Computed ionisation energy, band gap and electron affinity for a set of films with (11-20) faces

This section turns to 12 films with (11-20) faces, whose ionisation energy, band gap and electron affinity were computed with WC as implemented in SIESTA and are listed in the table that follows. Before these calculations were carried out, the crystal structures had been relaxed with a different method, PBEsol.

| crystal | crystal structure | film | ionisation energy (eV) | band gap (eV) | electron affinity (eV) |
|---|---|---|---|---|---|
| LiTaO3(11-20) | R3c | 5.1 Å | 6.2 | 3.8 | 2.373 |
| Y2ScAlO6(11-20) | P-6m2 | 3.5 Å | 5.8 | 3.8 | 2.002 |
| LiNbO3(11-20) | R3c | 10.3 Å | 6.9 | 3.0 | 3.837 |
| ScAlN2(11-20) | P3m1 | 10.0 Å | 4.1 | 2.4 | 1.704 |
| ZnCd2Te2Se(11-20) | P3m1 | 4.4 Å | 5.5 | 2.3 | 3.168 |
| Li3AgPCl(11-20) | R3m | 14.2 Å | 4.2 | 1.5 | 2.716 |
| Al4C3(11-20) | R-3m | 6.7 Å | 4.7 | 1.4 | 3.307 |
| SiGe2Sn(11-20) | R3m | 8.2 Å, H-capped | 4.5 | 1.1 | 3.387 |
| Ge(11-20) | P6_3/mmc | 12.0 Å, H-capped | 4.3 | 1.0 | 3.299 |
| Al2TeC(11-20) | R3m | 7.3 Å | 4.5 | 0.8 | 3.782 |
| CdGeN2(11-20) | P3m1 | 4.9 Å | 5.3 | 0.3 | 5.023 |
| CdSnP2(11-20) | P3m1 | 6.2 Å | 5.2 | 0.2 | 5.099 |

Of all the crystals listed, CdSnP2(11-20) shows the largest electron affinity (5.099 eV), while the smallest electron affinity belongs to ScAlN2(11-20) (1.704 eV). Looking across the table, the electron affinity is mostly smaller where the band gap is larger, even if this does not hold for every pair of crystals.

The comparison between LiNbO3(11-20) and Ge(11-20) does not fit this picture. The band gap of LiNbO3(11-20) is 3.0 eV, larger than the 1.0 eV of Ge(11-20), but the electron affinity of LiNbO3(11-20) is larger, at 3.837 eV compared with 3.299 eV. Averaging the electron affinity separately gives 4.430 eV for the 3 crystals that contain cadmium and 2.934 eV for the rest of the table.